For 9 crystals of space group P-4m2 that contain arsenic, the table gives lattice parameters a. The values come from PET-MAD-S 1.6+D3(BJ) calculations that I run in UPET 0.3.1. I include the mean atomic mass for comparison, but it comes straight from the formula, not from the calculations.

| crystal | a (Å) | mean atomic mass (u) |
|---|---|---|
| GaIn5As6 | 4.233 | 91.11 |
| In2AsP | 4.223 | 83.88 |
| Ga2SbAs | 4.144 | 84.03 |
| AlInAs2 | 4.134 | 72.91 |
| GaInAs2 | 4.130 | 83.60 |
| Li2Zn2AsP | 4.067 | 41.76 |
| GaAlAs2 | 3.995 | 61.64 |
| Al2AsP | 3.925 | 39.96 |
| Ga2AsP | 3.907 | 61.34 |

On the whole, the lattice parameter a rises with the mean atomic mass: where the mean atomic mass is higher, the lattice parameter a tends to be larger too. Compare Ga2SbAs with In2AsP. The mean atomic mass is 84.03 u for Ga2SbAs and 83.88 u for In2AsP. The lattice parameter a is 4.144 Å and 4.223 Å. So Ga2SbAs has the higher mean atomic mass and yet the smaller lattice parameter a.